This table covers band gap, density and volume per atom for 6 crystals of space group P6_3/mmc that contain oxygen. The numbers come from calculations. They were run in GPAW with PBEsol+D3(BJ).

```
crystal,band gap (eV),density (g/cm³),volume per atom (Å³)
GaCuO2,0.89,6.3,11.0
LiAlO2,3.86,2.8,9.8
AlAuO2,0.68,9.6,11.0
AlCuO2,1.96,5.2,9.8
LiO,2.26,2.4,7.9
AlAgO2,1.59,6.4,10.8
```

Compare the volume per atom with the density. Crystals with a larger volume per atom mostly have a higher density too. This is a tendency, not a rule. An exception is GaCuO2 compared with AlAgO2. Its volume per atom is larger: 11.0 Å³ versus 10.8 Å³. Its density is lower: 6.3 g/cm³ versus 6.4 g/cm³. Density in g/cm³ equals 1.6605 times the mean atomic mass over the volume per atom. The mass is in u. The volume is in Å³. Consider AlCuO2 9.8 Å³, AlAgO2 10.8 Å³, AlAuO2 11.0 Å³. One element is replaced by the next in its group. The volume per atom goes up each time.